### Calculated band gap and mean nearest-neighbour distance of crystals that contain zinc

We report here the band gap and mean nearest-neighbour distance of 9 crystals that contain zinc, as calculated at the r2SCAN level in the unnamed plane-wave code.

| crystal | structure | band gap (eV) | mean nearest-neighbour distance (Å) |
|---|---|---|---|
| SrMg2ZnIn | I4mm | 0.0 | 2.9027 |
| Zn2AuPd | Heusler | 0.0 | 2.6741 |
| ZnHgSe2 | Pmn2_1 | 0.3 | 2.5013 |
| Mg2ZnAs2P4 | P-42m | 0.0 | 2.4859 |
| Zn3AlInO6 | R3m | 1.9 | 1.9501 |
| Mg2ZnTl | F-43m | 0.0 | 3.0248 |
| Zn2Ag | P6_3/mmc | 0.0 | 2.6157 |
| Zn2HgS3 | I2_12_12_1 | 0.7 | 2.4103 |
| Zn4S3O | P6_3mc | 2.0 | 2.1185 |

The band gap broadly decreases as the mean nearest-neighbour distance increases across the table. This tendency is not without exceptions. ZnHgSe2 has a larger mean nearest-neighbour distance than Mg2ZnAs2P4 (2.5013 Å against 2.4859 Å), yet its band gap is larger (0.3 eV against 0.0 eV). The largest mean nearest-neighbour distance in the table is that of Mg2ZnTl (3.0248 Å), and the smallest is that of Zn3AlInO6 (1.9501 Å).